The calculations cover 7 point defects in crystals that contain sulfur. They were run with PBE in Quantum ESPRESSO. The table collects the resulting maximum gap near the Fermi level and maximum shift of a host atom.

```
crystal	crystal structure	defect	max. gap near the Fermi level (eV)	max. shift of a host atom (Å)
CdS	wurtzite	S interstitial, −1.6% biaxial strain in the (0001) plane, cell of 37 atoms	0.6	1.17
Cd4HgS5	R3m	S vacancy (site 1 of 5), cell of 29 atoms	0.8	0.59
MoSeS	–	Se-on-S antisite, sheet, cell of 36 atoms	1.6	0.05
Mg2BeSeS2	P3m1	Se-on-S antisite (next to 3 Be and 1 Mg), cell of 24 atoms	2.5	0.12
Ca2ZrHfS6	R3	Zr interstitial, cell of 31 atoms	0.9	0.44
Pb4Te2SeS	C2/m	Se-on-Pb antisite (next to 1 S, 2 Se and 3 Te), cell of 32 atoms	0.2	0.39
Zn2SeS	P-4m2	Se-on-S antisite, +3% biaxial strain in the (001) plane, cell of 32 atoms	1.3	0.09
```

Crystals with a larger maximum shift of a host atom mostly have a smaller maximum gap near the Fermi level. This is a tendency, not a strict rule. One exception is the S vacancy in Cd4HgS5 against the Se-on-Pb antisite in Pb4Te2SeS. The S vacancy in Cd4HgS5 has the larger maximum shift of a host atom (0.59 Å against 0.39 Å). Yet its maximum gap near the Fermi level is larger: 0.8 eV against 0.2 eV. The 4 crystals that contain selenium have a mean maximum gap near the Fermi level of 1.4 eV. The others have a mean of 0.8 eV.